We consider 13 crystals of space group Cm. Their formation energy, density and volume per atom, given in the table, are results of PBE calculations carried out in VASP. The column of mean atomic masses is derived from the formulas and not from the calculations. As a rule, PBE gives slightly too large volumes and therefore slightly too low densities. Calculations of this kind leave open whether every one of these crystals can be made, and some of them exist only on paper.

| crystal | mean atomic mass (u) | formation energy (eV/atom) | density (g/cm³) | volume per atom (Å³) |
|---|---|---|---|---|
| GaIn3P4 | 67.26 | -0.253 | 4.47 | 25.0 |
| Si4Ge3SnC2 | 47.30 | 0.285 | 4.51 | 17.4 |
| Al3GaIn2Sb6 | 92.57 | -0.140 | 4.78 | 32.1 |
| LaAl2GaSb4 | 93.70 | -0.261 | 4.99 | 31.2 |
| Ga2In2SbAs3 | 89.45 | -0.219 | 5.28 | 28.1 |
| Ge2Bi2Te3S2 | 112.24 | -0.122 | 5.79 | 32.2 |
| Sb2Te2Se | 115.54 | -0.167 | 5.86 | 32.8 |
| ScIn5N6 | 58.59 | -0.194 | 6.15 | 15.8 |
| In2Cd3SiO8 | 51.64 | -1.510 | 6.24 | 13.7 |
| HfTi3VN5 | 44.31 | -1.586 | 7.41 | 9.9 |
| Hg6Se5S | 135.87 | -0.187 | 7.48 | 30.2 |
| Ta2Nb2CN3 | 75.22 | -0.897 | 11.38 | 11.0 |
| Ta2AsP | 116.95 | -0.737 | 11.59 | 16.8 |

The volume per atom is largest for Sb2Te2Se, which reaches 32.8 Å³, and smallest for HfTi3VN5, which has 9.9 Å³. A general tendency may be observed here: the larger the volume per atom, the higher, as a rule, the formation energy. One exception is LaAl2GaSb4. Its volume per atom of 31.2 Å³ exceeds the 17.4 Å³ of Si4Ge3SnC2, while its formation energy, at -0.261 eV/atom, is lower than that of Si4Ge3SnC2, at 0.285 eV/atom. GaIn3P4 and ScIn5N6 provide another counterexample. With 25.0 Å³ against 15.8 Å³, GaIn3P4 has the larger volume per atom of the two, but its formation energy, -0.253 eV/atom, is lower than the value of -0.194 eV/atom for ScIn5N6. For the 3 crystals that contain nitrogen, the mean volume per atom amounts to 12.2 Å³, compared with 25.9 Å³ for the remainder of the table.